## Crystals that contain lithium: calculated elastic constant C11, linear thermal expansion coefficient at 300 K, entropy at 298 K and mean nearest-neighbour distance

For 10 crystals that contain lithium, the table gives the elastic constant C11, linear thermal expansion coefficient at 300 K, entropy at 298 K and mean nearest-neighbour distance as we calculate them with PET-OMAD-S, using UPET.

| crystal | C11 (GPa) | linear thermal expansion at 300 K (×10⁻⁶/K) | entropy at 298 K (J/(K·mol of atoms)) | mean nearest-neighbour distance (Å) |
|---|---|---|---|---|
| LiNbO3 (R3c) | 201.2 | 11.03 | 18 | 1.9162 |
| LiAu3 (Cu3Au type) | 161.9 | 15.38 | 39 | 2.8152 |
| LiAl2Ir (Heusler) | 158.8 | 10.83 | 25 | 2.5938 |
| LiF (rock salt) | 143.2 | 32.94 | 18 | 2.0013 |
| LiCdP (half-Heusler) | 101.8 | 18.74 | 30 | 2.6146 |
| LiGaGe (half-Heusler) | 94.0 | 18.89 | 30 | 2.5714 |
| LiAg2Ge (Heusler) | 84.9 | 25.71 | 40 | 2.7256 |
| Li2InAg (F-43m) | 57.8 | 23.78 | 33 | 2.8082 |
| RbLiSe (P4/nmm) | 46.5 | 28.89 | 38 | 2.8980 |
| Li2MgTl (Heusler) | 39.5 | 33.67 | 33 | 2.8882 |

Of all entries, RbLiSe shows the largest mean nearest-neighbour distance (2.8980 Å) and LiNbO3 the smallest mean nearest-neighbour distance (1.9162 Å). As a tendency, the table pairs a higher entropy at 298 K with a larger mean nearest-neighbour distance. LiAg2Ge and Li2MgTl go against this tendency: LiAg2Ge has the higher entropy at 298 K (40 J/(K·mol of atoms) against 33 J/(K·mol of atoms)), yet its mean nearest-neighbour distance is smaller, 2.7256 Å against 2.8882 Å.